# Crystals with the wurtzite structure: lattice parameter c and shear modulus

Listed here are 7 crystals with the wurtzite structure with their lattice parameter c and shear modulus. I obtained every value from PBEsol calculations run in CP2K 2026.2.

```
crystal	c (Å)	shear modulus (GPa)
RhTe	8.226	7
ZnTe	7.097	24
InAs	7.112	24
AlAs	6.640	37
GaAs	6.630	40
BAs	5.596	126
BN	4.217	385
```

I see a general tendency for the shear modulus to decrease as the lattice parameter c increases. I find no consistent direction in lattice parameter c as one element moves down its group: BAs 5.596 Å, AlAs 6.640 Å, GaAs 6.630 Å, InAs 7.112 Å.